# Results for crystals of three elements: density, volume per atom, maximum zone-centre phonon frequency without LO shift and density of states near the Fermi level

Below are 9 crystals of three elements, each with its density, volume per atom, maximum zone-centre phonon frequency without LO shift and density of states near the Fermi level as calculated with LDA in CP2K.

| crystal | density (g/cm³) | volume per atom (Å³) | max. phonon at Γ, no LO shift (cm⁻¹) | DOS within 0.2 eV of the Fermi level (states/eV per atom) |
|---|---|---|---|---|
| AlP3N4 (Pmm2) | 3.3 | 11.1 | 950.0 | 0.276 |
| Ga2SbAs3 (P3m1) | 5.3 | 25.4 | 277.1 | 0.336 |
| Co2Sn3Pb (Fmm2) | 10.6 | 17.8 | 214.1 | 0.527 |
| ZrSiGe2 (P3m1) | 4.5 | 24.1 | 348.4 | 0.492 |
| CdSiAs2 (P3m1) | 5.1 | 23.9 | 395.8 | 0.383 |
| In2SbN (P3m1) | 6.6 | 23.1 | 472.7 | 0.369 |
| ScBSe3 (I-4m2) | 5.0 | 19.4 | 607.9 | 0.304 |
| MnCoTe (half-Heusler) | 8.4 | 15.8 | 256.7 | 0.417 |
| Ni6BAs2 (P-62m) | 9.1 | 10.4 | 535.9 | 0.248 |

AlP3N4 has the highest maximum zone-centre phonon frequency without LO shift in the table, at 950.0 cm⁻¹, and Co2Sn3Pb the lowest, at 214.1 cm⁻¹. The table shows a tendency for the density of states near the Fermi level to decrease as the maximum zone-centre phonon frequency without LO shift increases. The tendency does not hold between CdSiAs2 and Ga2SbAs3: the maximum zone-centre phonon frequency without LO shift is 395.8 cm⁻¹ for CdSiAs2 and 277.1 cm⁻¹ for Ga2SbAs3, but the density of states near the Fermi level is 0.383 states/eV per atom for CdSiAs2 and 0.336 states/eV per atom for Ga2SbAs3, so CdSiAs2 has the higher density of states near the Fermi level.